Calculations with LDA in Quantum ESPRESSO 7.5 were carried out for 14 crystals of space group P3m1 that contain carbon, and the resulting lattice parameter a and density are collected in the table.

| crystal | a (Å) | density (g/cm³) |
|---|---|---|
| VW2CN2 | 2.8248 | 13.382 |
| B2TeC | 3.0454 | 5.476 |
| MoSi2C3 | 3.0654 | 4.787 |
| WSi3C4 | 3.0657 | 6.117 |
| WMoSi2C4 | 3.0688 | 7.132 |
| WSiC2 | 3.0694 | 8.649 |
| TiSi3C4 | 3.0997 | 3.488 |
| Nb4CS3 | 3.1625 | 7.087 |
| SiSnPbC | 3.2568 | 7.678 |
| Ti2GeSnC2 | 3.3523 | 5.395 |
| Ta2GeSnC2 | 3.3623 | 9.743 |
| GePbC2 | 3.3910 | 8.848 |
| Si2Ge2SnC | 3.7605 | 4.869 |
| Ge7C | 3.7920 | 5.543 |

The smallest lattice parameter a is obtained for VW2CN2 (2.8248 Å) and the largest lattice parameter a for Ge7C (3.7920 Å). Within this table, lattice parameter a cannot be predicted from density in any evident way. The lattice parameter a of B2TeC (3.0454 Å) and that of Ge7C (3.7920 Å) differ clearly, even though their density is almost the same (5.476 g/cm³ and 5.543 g/cm³). The mean lattice parameter a is 3.5316 Å for the 5 crystals that contain germanium and 3.0732 Å for all others in the table.